## Fermi velocity, elastic constant C13 and elastic constant C11 of crystals of space group R-3m

Using r2SCAN in the unnamed plane-wave code, Fermi velocity, elastic constant C13 and elastic constant C11 were calculated for 15 crystals of space group R-3m, and the table gives the results.

| crystal | mean Fermi velocity (×10⁵ m/s) | C13 (GPa) | C11 (GPa) |
|---|---|---|---|
| SiSn | 4.49 | 36 | 84 |
| AlAu | 11.15 | 119 | 110 |
| InAgSe2 | 3.48 | 48 | 111 |
| In2AsP | 6.83 | 58 | 124 |
| SrSi2 | 4.23 | 22 | 124 |
| Gd2C | 3.43 | 19 | 134 |
| TiTaSi2 | 4.39 | 122 | 211 |
| ZrNbSi2 | 3.97 | 112 | 212 |
| TiTaGe2 | 4.25 | 116 | 215 |
| HfNbSi2 | 4.16 | 115 | 217 |
| ZrMoSi2 | 3.70 | 125 | 223 |
| AlPd | 10.12 | 104 | 226 |
| Ti2AsC | 3.57 | 127 | 269 |
| AuPt | 7.07 | 163 | 314 |
| ZrAlC2 | 4.52 | 124 | 380 |

As a rule, a higher elastic constant C11 goes with a higher elastic constant C13 in this table. Against the trend, the elastic constant C13 of AlPd (104 GPa) is lower than that of TiTaSi2 (122 GPa), even though the elastic constant C11 of AlPd is higher, 226 GPa against 211 GPa. A clear contrast appears between AlAu and InAgSe2: nearly equal in elastic constant C11 (110 GPa, 111 GPa), they differ in elastic constant C13 (119 GPa, 48 GPa). With 380 GPa, ZrAlC2 has the highest elastic constant C11 in the table, while SiSn has the lowest, 84 GPa.